VASP 6.6.1 calculations with PBE give the minimum optical phonon frequency, volume per atom, density of states near the Fermi level and maximum zone-centre phonon frequency without LO shift of the 9 crystals that contain aluminium listed here.

```
crystal             min. optical phonon at Γ (cm⁻¹)  volume per atom (Å³)  DOS within 0.2 eV of the Fermi level (states/eV per atom)  max. phonon at Γ, no LO shift (cm⁻¹)
Al3Cu2 (P-3m1)                               116.92                 15.00                                                       0.29                                340.09
TiAl5CoMo (P4/mmm)                            74.47                 14.70                                                       0.74                                376.46
LaAl3Pd (I4mm)                                87.30                 20.64                                                       0.50                                313.73
Al2NiCu (P-6m2)                              110.45                 13.18                                                       0.39                                335.90
ZnAl2Pd (Heusler)                             78.97                 15.03                                                       0.50                                223.38
ZrAl2 (Fddd)                                 -73.18                 19.00                                                       0.83                                338.49
AlCo2Ni (Pmmm)                               161.48                 11.41                                                       1.29                                315.82
Al2CuAg (Cm)                                  97.44                 15.40                                                       0.33                                308.44
Al3W (I4/mmm)                                182.35                 15.20                                                       0.68                                364.74
```

- The density of states near the Fermi level ranges from 0.29 states/eV per atom for Al3Cu2 to 1.29 states/eV per atom for AlCo2Ni.
- The maximum zone-centre phonon frequency without LO shift appears unrelated to the density of states near the Fermi level within this set.
- Averaged over the 3 crystals that contain copper, the density of states near the Fermi level is 0.34 states/eV per atom. The remaining crystals average 0.76 states/eV per atom.

The table reports imaginary phonon frequencies as negative values. Any such value means the structure is not stable in this form.